## Calculated band gaps of crystals of space group F-43m

Calculated band gaps (method HSEsol, code VASP) are tabulated for 8 crystals of space group F-43m. The crystal structures had been relaxed beforehand with PBEsol. Mean atomic masses are taken from the chemical formula, not calculated.

```
crystal    mean atomic mass (u)  band gap (eV)
InMo4Se8                  86.95           0.00
CsKPtF6                   53.45           4.96
KLaHfTiO6                 50.04           3.83
SnSiO4                    35.13           4.85
HfSi5N8                   30.78           4.46
ZrSi5N8                   24.55           4.40
TiSiO4                    23.32           5.84
MgZnAl4O8                 23.26           6.22
```

The largest band gap belongs to MgZnAl4O8 and the smallest band gap to InMo4Se8. Band gap and mean atomic mass mostly move in opposite directions in this set.

CsKPtF6 has a larger band gap than ZrSi5N8, 4.96 eV against 4.40 eV, but a higher mean atomic mass, 53.45 u against 24.55 u. This runs against the trend. Of the entries, 4 contain oxygen. Their mean band gap is 5.18 eV, compared with 3.46 eV for the remainder. Not all of these crystals are necessarily accessible in practice. Some have so far only been computed.